Computed Poisson's ratio, Debye temperature, elastic constant C11 and band gap across crystals that contain indium

Below are 14 crystals that contain indium with their Poisson's ratio, Debye temperature, elastic constant C11 and band gap. All values were calculated in VASP at the r2SCAN level.

| crystal | structure | Poisson's ratio | elastic Debye temperature (K) | C11 (GPa) | band gap (eV) |
|---|---|---|---|---|---|
| Mg2InCuS4 | I-42m | 0.3430 | 314 | 83 | 1.6 |
| InNiBi | half-Heusler | 0.3427 | 206 | 140 | 0.0 |
| InCuSe2 | P-4m2 | 0.3358 | 230 | 100 | 0.0 |
| AlIn3N4 | P3m1 | 0.3142 | 444 | 239 | 0.6 |
| AlIn2N3 | I-4m2 | 0.3032 | 484 | 286 | 0.9 |
| InTlS2 | I4/mcm | 0.3023 | 172 | 50 | 1.2 |
| AlIn2P3 | P3m1 | 0.2755 | 358 | 134 | 1.7 |
| In2HgTe4 | I-42m | 0.2748 | 152 | 39 | 0.8 |
| Al2InP3 | P3m1 | 0.2696 | 438 | 151 | 1.6 |
| InAlSb2 | I-42d | 0.2693 | 244 | 75 | 1.0 |
| ScInN2 | P4/mmm | 0.2363 | 637 | 396 | 1.0 |
| BaIn3 | Cu3Au type | 0.2304 | 194 | 58 | 0.0 |
| Sc3InB | Pm-3m | 0.2067 | 455 | 174 | 0.0 |
| Sc3InN | Pm-3m | 0.1897 | 532 | 226 | 0.0 |

Where the elastic constant C11 is higher, the Debye temperature tends to be higher as well. Compare InNiBi with Mg2InCuS4: InNiBi has the higher elastic constant C11 (140 GPa against 83 GPa) but the lower Debye temperature (206 K against 314 K). Split by whether they contain nitrogen: 4 crystals do, with a mean Debye temperature of 524 K, and the rest average 276 K. Of all entries, ScInN2 shows the highest Debye temperature (637 K) and In2HgTe4 the lowest (152 K).